### Calculated volume per atom and band gap of crystals of space group Fm-3m

The following table gives 8 crystals of space group Fm-3m together with their volume per atom and band gap, as obtained from r2SCAN+D3(BJ) calculations run in the unnamed code.

```
crystal,volume per atom (Å³),band gap (eV)
Sc6In2O,19.7,0.00
Ba2TaAlO6,12.6,4.15
KLaHf2O6,13.8,3.22
Ca2TiSiO6,10.1,2.91
TiCd2SiO6,10.1,1.19
K2MgZnF6,12.8,6.61
Ba2AlRuO6,12.2,0.61
Cu3Sn,13.7,0.00
```

We looked for a connection between band gap and volume per atom in these data but found none that is clear.

Whether all of these crystals can be made is not something these calculations can answer. Some of them exist only on paper.